A computational survey of density and volume per atom in crystals of space group P-6m2

This table collects MACE-MPA-0 results for the density and volume per atom of 9 crystals of space group P-6m2. I performed the calculations with MACE. The mean atomic mass in the table is not a result of the calculations but follows directly from each formula.

```
crystal    mean atomic mass (u)  density (g/cm³)  volume per atom (Å³)
GaSb2P3                      68              4.4                 25.79
NiAuSn2                     123             10.0                 20.53
Ti3Mn3Sn2                    68              6.9                 16.37
Al9Ni                        30              3.2                 15.69
NbCuAg2O4                    55              6.5                 13.88
Mn6AuIr                      90             11.7                 12.76
MnZnO2                       38              5.0                 12.73
Cr6CoMo                      58              7.9                 12.25
NbVN2                        43              7.2                  9.86
```

A higher mean atomic mass mostly goes along with a higher density in this set. An exception: GaSb2P3 has a higher mean atomic mass than NbVN2 (68 u against 43 u), yet its density of 4.4 g/cm³ is lower than the 7.2 g/cm³ of NbVN2. I find GaSb2P3 less dense than NbVN2 despite its heavier atoms. The reason is the volume per atom, 25.79 Å³ for GaSb2P3 against 9.86 Å³ for NbVN2, since density is the mean atomic mass divided by that volume. At the upper end of the density values lies Mn6AuIr with 11.7 g/cm³. At the lower end lies Al9Ni with 3.2 g/cm³.